The table lists the elastic constant C13 and formation energy of 18 crystals that contain silicon. All values were calculated with PET-MAD-S 1.6 in UPET 0.3.1.

| crystal | structure | C13 (GPa) | formation energy (eV/atom) |
|---|---|---|---|
| SiGe5N8 | I-4 | 174.8 | -0.306 |
| HfRhSi | P-62m | 130.1 | -1.106 |
| Pd5SiSn | R3m | 115.6 | -0.365 |
| ZrSiN2 | P4/mmm | 109.1 | -0.678 |
| ScIrSi3 | I4mm | 106.4 | -0.662 |
| Mo2SiP | P-6m2 | 96.2 | -0.534 |
| WSiGe | I4mm | 95.1 | -0.062 |
| Si3Ge3N8 | R-3m | 89.9 | -0.548 |
| ZnSiN2 | P3m1 | 84.8 | -0.681 |
| SiPbC2 | P3m1 | 66.4 | 0.842 |
| RuSiGe | P4/nmm | 65.5 | -0.261 |
| Si4GeSn3C8 | R3m | 63.2 | 0.291 |
| Si4Ge3SnC8 | R3m | 52.5 | 0.117 |
| Si3GeSn2 | I-4m2 | 47.7 | 0.139 |
| Si5Ge5Sn2C2 | R3m | 44.2 | 0.345 |
| SiGe2Pb | P-4m2 | 42.5 | 0.192 |
| SiGe9 | R3m | 33.4 | 0.004 |
| BaAl4Si3 | P4/mmm | 33.0 | -0.145 |

Of the crystals listed, SiPbC2 has the highest formation energy, at 0.842 eV/atom. The lowest formation energy belongs to HfRhSi, at -1.106 eV/atom. Where the elastic constant C13 is higher, the formation energy is usually lower. A counterexample is found in SiPbC2 and BaAl4Si3. With 66.4 GPa against 33.0 GPa, SiPbC2 has the higher elastic constant C13. With 0.842 eV/atom against -0.145 eV/atom, its formation energy is still higher than that of BaAl4Si3. A further exception is SiGe5N8, which has a higher elastic constant C13 than ZnSiN2 (174.8 GPa against 84.8 GPa). Its formation energy, however, is higher, at -0.306 eV/atom against -0.681 eV/atom. A similar elastic constant C13 does not imply a similar formation energy. SiPbC2 and RuSiGe have elastic constants C13 of 66.4 GPa and 65.5 GPa but formation energies of 0.842 eV/atom and -0.261 eV/atom. A mean formation energy of 0.399 eV/atom is found for the 4 crystals that contain carbon. The other crystals give a mean of -0.358 eV/atom.